Below are minimum direct gaps for 14 crystals of four elements, as obtained from calculations with PBEsol in CP2K. The geometries were taken from a previous relaxation with PBE. Unlike the other columns, the mean atomic mass does not come from the calculations but from the formula.

| crystal | structure | mean atomic mass (u) | minimum direct gap (eV) |
|---|---|---|---|
| BaMgC2O6 | R-3c | 28.2 | 4.5 |
| GePbB2O6 | R-3 | 39.7 | 4.0 |
| SrCaZr2O6 | Imm2 | 40.6 | 3.7 |
| ZrHfTi2O8 | P422 | 41.1 | 2.9 |
| ZrHfTi2O8 | I-4 | 41.1 | 3.2 |
| LaYCr2O6 | R3 | 42.8 | 1.5 |
| CaTi2PbO6 | P4mm | 43.9 | 2.3 |
| BaCaZr2O6 | P4/mmm | 45.6 | 3.5 |
| ScFe2BiO6 | R3 | 46.2 | 1.1 |
| CdCo4HgO8 | F-43m | 48.3 | 0.4 |
| BaTi2PbO6 | P4/mmm | 53.6 | 1.8 |
| Ba2TiSnO6 | Pmm2 | 53.7 | 2.2 |
| LaHf2AgO6 | P4/mmm | 70.0 | 1.7 |
| Zn2HgPbTe4 | Cm | 131.1 | 1.1 |

The largest minimum direct gap in the table belongs to BaMgC2O6 (4.5 eV), the smallest to CdCo4HgO8 (0.4 eV). A higher mean atomic mass mostly goes with a smaller minimum direct gap in this table. Ba2TiSnO6 and LaYCr2O6 do not follow this tendency. Ba2TiSnO6 has the higher mean atomic mass (53.7 u against 42.8 u), but its minimum direct gap is larger (2.2 eV against 1.5 eV). BaCaZr2O6 and ScFe2BiO6 have nearly the same mean atomic mass (45.6 u and 46.2 u) but clearly different minimum direct gaps (3.5 eV and 1.1 eV). Separating the 4 crystals that contain zirconium from the others gives mean minimum direct gaps of 3.3 eV and 2.1 eV, respectively.